The table below collects the effective hole mass and mean nearest-neighbour distance for 9 crystals of space group R-3m. Every value comes from a PBE calculation carried out in CP2K.

| crystal | hole mass (mₑ) | mean nearest-neighbour distance (Å) |
|---|---|---|
| KBiO2 | 2.47 | 2.56 |
| Ca3P2O8 | 2.12 | 1.73 |
| AuAsO2 | 1.35 | 2.10 |
| Sc2InBN4 | 0.70 | 2.16 |
| Hf3Si3N8 | 0.67 | 1.90 |
| HfTiO4 | 0.66 | 2.11 |
| CsLuS2 | 0.51 | 2.92 |
| RbLuS2 | 0.50 | 2.87 |
| SrPb3Se2S2 | 0.22 | 3.06 |

The mean nearest-neighbour distance is largest for SrPb3Se2S2, with 3.06 Å, and smallest for Ca3P2O8, with 1.73 Å. As a rule, though not without exceptions, the crystals whose effective hole mass is larger are those whose mean nearest-neighbour distance is smaller. Set against Hf3Si3N8, KBiO2 breaks the pattern: with 2.47 mₑ its effective hole mass is larger than the 0.67 mₑ of Hf3Si3N8, but with 2.56 Å its mean nearest-neighbour distance is larger than the 1.90 Å of Hf3Si3N8.